Calculated data: density and mean nearest-neighbour distance of 9 crystals that contain nitrogen. Method: PET-OMat-S. Program: UPET 0.3.1. The column for mean atomic mass is not computed. It is taken from the chemical formula.

| crystal | mean atomic mass (u) | density (g/cm³) | mean nearest-neighbour distance (Å) |
|---|---|---|---|
| TiNbCrN3 (P3m1) | 39.13 | 6.6 | 2.10 |
| Ti8CN3 (P2/m) | 36.41 | 4.8 | 2.09 |
| Ta4CN2 (I-4m2) | 109.12 | 14.9 | 2.19 |
| Al2Ga4P3N3 (Pm) | 38.98 | 4.1 | 2.07 |
| Zr2CN (Fmmm) | 52.12 | 6.9 | 2.31 |
| TiCrWN3 (P-3m1) | 54.29 | 9.4 | 2.09 |
| AlIn3N4 (R-3m) | 53.43 | 7.5 | 2.26 |
| ScB3N4 (P-43m) | 16.68 | 3.5 | 1.70 |
| Ga3AsN2 (Cmc2_1) | 52.02 | 5.8 | 2.07 |

The mean nearest-neighbour distance follows the density in most cases. A higher density tends to mean a larger mean nearest-neighbour distance. Ta4CN2 goes against this: its density is higher than that of Zr2CN (14.9 g/cm³ against 6.9 g/cm³), yet its mean nearest-neighbour distance is smaller (2.19 Å against 2.31 Å).